## Calculated band gaps of crystals of space group I4/mcm

For 10 crystals of space group I4/mcm, the band gaps were calculated with PBE in Quantum ESPRESSO 7.5. The results follow. Relaxation of the structures was done separately, with PBEsol, before the present calculations. Mean atomic masses are taken from the formulas, not from the calculations.

```
crystal  band gap (eV)  mean atomic mass (u)
BaZrO3           3.241                  55.3
LaLuO3           3.030                  72.4
Ba3GeO5          3.001                  62.7
LuYO3            2.568                  62.4
NaInTe2          0.587                  98.3
MnZnO3           0.313                  33.7
Y5Ni2Bi          0.000                  96.4
Ta2B             0.000                 124.2
Ta2Si            0.000                 130.0
Ta2Co            0.000                 140.3
```

Dividing the table by whether the crystals contain oxygen gives 5 crystals with a mean band gap of 2.431 eV and a remainder with a mean of 0.117 eV. Where the band gap is larger, the mean atomic mass is mostly lower. An exception is LaLuO3. With a larger band gap than MnZnO3 (3.030 eV and 0.313 eV), it has the higher mean atomic mass (72.4 u and 33.7 u).

PBE usually underestimates band gaps relative to measurement.